## Crystals that contain oxygen, calculated minimum direct gaps

In the table below, 18 crystals that contain oxygen are listed together with their minimum direct gaps, which were calculated with LDA+U using Quantum ESPRESSO 7.5. Prior to these calculations, all structures were relaxed with PBE. The mean atomic mass is determined by the formula alone and does not come from the calculations.

```
crystal             mean atomic mass (u)  minimum direct gap (eV)
Ti2SnPb3O9 (Pm)                    65.34                    1.961
Ba3Ti2SnO9 (Amm2)                  51.36                    2.668
Li2H2SO (Pm)                       10.66                    3.309
Mg2ZnCdO4 (R3m)                    36.30                    1.429
MgZn5O6 (Cm)                       37.27                    1.333
Na2H2SO (Pm)                       16.01                    2.674
KLaTi2O6 (Amm2)                    36.97                    2.779
MgTiO3 (I4/mcm)                    24.03                    2.484
LaAgSO (P4/nmm)                    73.71                    1.165
BaSrZrTiO6 (Pmmm)                  46.00                    2.535
La3Ge2N3O4 (I-4m2)                 55.67                    0.822
Cu2H2SO (Pm)                       29.53                    0.493
LiLaSO (P4/nmm)                    48.48                    2.996
TiSi2O6 (C2)                       22.23                    4.321
KLaHf2O6 (Amm2)                    63.10                    3.791
NaLaSO (P4/nmm)                    52.49                    2.929
LaCuSO (P4/nmm)                    62.63                    2.046
ZrHfTi2O8 (Cmm2)                   41.12                    2.518
```

In this set, the minimum direct gap is largest for TiSi2O6 and smallest for Cu2H2SO, with values of 4.321 eV and 0.493 eV. Within this table, the minimum direct gap gives no clear indication of the mean atomic mass. The minimum direct gap is nearly the same for Ba3Ti2SnO9 and Na2H2SO, at 2.668 eV and 2.674 eV. Their mean atomic mass, however, is 51.36 u and 16.01 u.